Calculations with PBEsol in GPAW give the formation energy and density shown here. The set holds 15 crystals of space group Cmmm.

| crystal | formation energy (eV/atom) | density (g/cm³) |
|---|---|---|
| Fe2CoIr | 0.0207 | 12.58 |
| TaWGe4 | −0.1694 | 11.78 |
| AlIn3Pt2 | −0.5512 | 10.33 |
| Al6Ni2CuPt3 | −0.7271 | 9.59 |
| CrNi5 | −0.0073 | 9.10 |
| Fe2GeO | −0.2761 | 7.19 |
| Al4CuIr | −0.3250 | 6.08 |
| TiSnO4 | −2.4108 | 5.67 |
| TlPI4 | −0.3563 | 5.33 |
| Zr3SiO8 | −3.1911 | 5.23 |
| MoTe2O9 | −1.2243 | 4.75 |
| TiNi2PdSi8 | −0.3266 | 4.71 |
| Cs2Pb2BrCl5 | −1.5317 | 4.29 |
| RbKAl2F8 | −3.3352 | 3.38 |
| AlCuCl4 | −1.1280 | 3.13 |

The highest formation energy belongs to Fe2CoIr (0.0207 eV/atom). The lowest formation energy belongs to RbKAl2F8 (−3.3352 eV/atom). Density and formation energy tend to move together. Where the density is higher, the formation energy is mostly higher. Not every crystal fits. TiSnO4 has a higher density than TiNi2PdSi8 (5.67 g/cm³ against 4.71 g/cm³), but a lower formation energy (−2.4108 eV/atom against −0.3266 eV/atom).